# Comparison of point defects in crystals that contain zinc by distance to the site's neighbours, change in volume per atom and maximum gap near the Fermi level

We calculated the distance to the site's neighbours, change in volume per atom and maximum gap near the Fermi level for 9 point defects in crystals that contain zinc using WC in SIESTA, and the results are gathered in the table.

| crystal | crystal structure | defect | mean distance to neighbours (Å) | change in volume (%) | max. gap near the Fermi level (eV) |
|---|---|---|---|---|---|
| ZnCu2GeSe2S2 | Pmn2_1 | 25% I | 2.7432 | 7.456 | 0.246 |
| ZnCd4Se5 | I-4m2 | 10% P | 2.5030 | -1.466 | 0.591 |
| Zn8SeS7 | P3m1 | 14.3% Cl | 2.6123 | 3.502 | 0.738 |
| Zn5TeSe2S2 | I-4m2 | 10% Al | 2.3391 | 1.113 | 1.202 |
| ZnSnO3 | R-3 | 25% Ta | 2.0157 | 0.432 | 1.379 |
| ZnO | zinc blende | 6.25% H | 1.9827 | -0.033 | 1.425 |
| Zn4SeS3 | Pm | 6.25% Ga | 2.5096 | 1.550 | 1.456 |
| MgZnO2 | Pmc2_1 | 12.5% Ga | 1.9076 | 1.095 | 1.866 |
| Mg3ZnO4 | Cm | 8.33% Al, −1.5% biaxial strain in the (11-20) plane | 1.8163 | 0.060 | 1.879 |

The largest change in volume per atom in the table belongs to ZnCu2GeSe2S2 with 25% I, at 7.456 %. At the other end, ZnCd4Se5 with 10% P has the smallest change in volume per atom, at -1.466 %. Looking down the table, you will see that a larger change in volume per atom mostly comes with a larger distance to the site's neighbours, although not in every case.

A case that breaks the pattern is ZnCd4Se5 with 10% P. Its distance to the site's neighbours of 2.5030 Å is larger than the 1.9076 Å of MgZnO2 with 12.5% Ga, and yet its change in volume per atom, at -1.466 %, is smaller than the 1.095 % of MgZnO2 with 12.5% Ga. Among these crystals, 4 contain sulfur. Their mean change in volume per atom is 3.405 %, while the rest have a mean change in volume per atom of 0.018 %.